Table of minimum optical phonon frequency, formation energy and maximum zone-centre phonon frequency without LO shift for crystals that contain germanium

For 14 crystals that contain germanium, the minimum optical phonon frequency, formation energy and maximum zone-centre phonon frequency without LO shift were calculated with MACE-MPA-0, using MACE 0.3.16, and are collected in the table.

| crystal | min. optical phonon at Γ (cm⁻¹) | formation energy (eV/atom) | max. phonon at Γ, no LO shift (cm⁻¹) |
|---|---|---|---|
| Ta3SiGe4 (P-43m) | -66.54 | 0.8733 | 218.67 |
| HfSi2GeSe8 (P3m1) | -64.69 | -0.1291 | 431.45 |
| ZrSi2GeO8 (R3m) | -134.87 | -2.6663 | 1098.57 |
| Si3GePb2 (F222) | -65.58 | 0.4072 | 337.58 |
| ZrNb2GeO8 (I-42m) | 96.26 | -2.6077 | 667.11 |
| Na5InGe2 (P2_1/m) | 38.67 | -0.0884 | 216.79 |
| ZrNbGeO6 (P3m1) | -25.06 | -2.4381 | 678.38 |
| ZnGeO2 (Cmc2_1) | -135.35 | -1.2523 | 520.80 |
| Ge2BiSb3Te8 (Pm) | 12.67 | -0.0322 | 145.12 |
| Pt4Si3Ge (Pm) | 21.74 | -0.6375 | 364.34 |
| TiSi2GeO8 (Imm2) | 170.69 | -2.5883 | 876.33 |
| Ni3PdSiGe (P2_1/m) | 80.33 | -0.4330 | 353.89 |
| Ge2Sn2Te3Se (P4/mmm) | -99.32 | -0.2007 | 131.09 |
| Pt4SiGe3 (Pm) | 27.22 | -0.5341 | 338.53 |

Where the formation energy is higher, the maximum zone-centre phonon frequency without LO shift is usually lower. Not all crystals follow this pattern. For Si3GePb2, the formation energy is 0.4072 eV/atom and thus higher than the -0.2007 eV/atom of Ge2Sn2Te3Se, while the maximum zone-centre phonon frequency without LO shift of Si3GePb2 (337.58 cm⁻¹) is higher than that of Ge2Sn2Te3Se (131.09 cm⁻¹). The highest formation energy in the table is found for Ta3SiGe4 (0.8733 eV/atom), the lowest for ZrSi2GeO8 (-2.6663 eV/atom). A negative value in the table below is to be read as an imaginary phonon frequency. Any such value shows that the structure, as given, is not stable.